### Results for crystals of space group C2 that contain fluorine: band gaps

Listed below are 7 crystals of space group C2 that contain fluorine together with their band gaps, as obtained from calculations with LAK in VASP. Prior to these calculations, the structures had been relaxed with r2SCAN. Unlike the other columns, the mean atomic mass is derived from the formula alone and not from the calculations.

| crystal | mean atomic mass (u) | band gap (eV) |
|---|---|---|
| MgV2ZnF10 | 27.3 | 1.204 |
| Sc2In2N3F3 | 41.9 | 2.289 |
| Sc2In2Sb3F3 | 74.2 | 0.000 |
| Sc2In2As3F3 | 60.1 | 0.654 |
| MgZnCo2F10 | 28.4 | 1.415 |
| MgZnFe2F10 | 28.0 | 2.454 |
| Sc2In2P3F3 | 46.9 | 0.933 |

The largest band gap in the table belongs to MgZnFe2F10 (2.454 eV), whereas the smallest band gap is found for Sc2In2Sb3F3 (0.000 eV). Crystals with a higher mean atomic mass tend to have a smaller band gap, although the relation is not strict. The trend does not hold for all pairs. The mean atomic mass of Sc2In2N3F3 is higher than that of MgV2ZnF10 (41.9 u against 27.3 u), but its band gap is larger (2.289 eV against 1.204 eV). Although the mean atomic mass of MgZnCo2F10 (28.4 u) is close to that of MgZnFe2F10 (28.0 u), the two differ clearly in band gap, with 1.415 eV against 2.454 eV. The sequence Sc2In2N3F3 2.289 eV, Sc2In2P3F3 0.933 eV, Sc2In2As3F3 0.654 eV, Sc2In2Sb3F3 0.000 eV follows one element down its group while the other elements stay the same. Over this sequence the band gap goes down at each step.

Calculations of this kind do not show whether all of these crystals can be made. Some of them exist only on paper.